For 9 films with (11-20) faces, this entry gives band gap, electron affinity and ionisation energy as obtained from revPBE+D3(BJ) calculations in VASP 6.6.1. All structures were first relaxed with PBE.

```
crystal            crystal structure    film  band gap (eV)  electron affinity (eV)  ionisation energy (eV)
AlBAs2(11-20)                    R3m   3.7 Å           1.51                     3.9                   5.419
Cd2SeS(11-20)                   P3m1   8.6 Å           1.79                     4.1                   5.889
CaAl2Ge2(11-20)                P-3m1   8.4 Å           0.37                     3.4                   3.761
AlGaInAs3(11-20)                P3m1   4.2 Å           1.78                     3.5                   5.245
In2SbP(11-20)                    R3m   8.9 Å           0.91                     3.9                   4.764
AlInAs2(11-20)                   R3m   8.4 Å           1.29                     3.8                   5.087
MgZnSeS(11-20)                  P3m1  12.1 Å           2.46                     3.5                   5.956
GaIn2SbAs2(11-20)               P3m1   6.6 Å           0.44                     4.3                   4.720
Zn2SeS(11-20)                    R3m   5.9 Å           2.24                     3.5                   5.766
```

Crystals with a larger band gap tend to have a higher ionisation energy as well. Compared with AlBAs2(11-20), AlGaInAs3(11-20) has a larger band gap, 1.78 eV against 1.51 eV. Even so, its ionisation energy of 5.245 eV is lower than that of AlBAs2(11-20), 5.419 eV. A mean band gap of 2.16 eV holds for the 3 crystals that contain sulfur. For the remaining crystals it is 1.05 eV. MgZnSeS(11-20) shows the largest band gap in the table (2.46 eV), while CaAl2Ge2(11-20) shows the smallest (0.37 eV).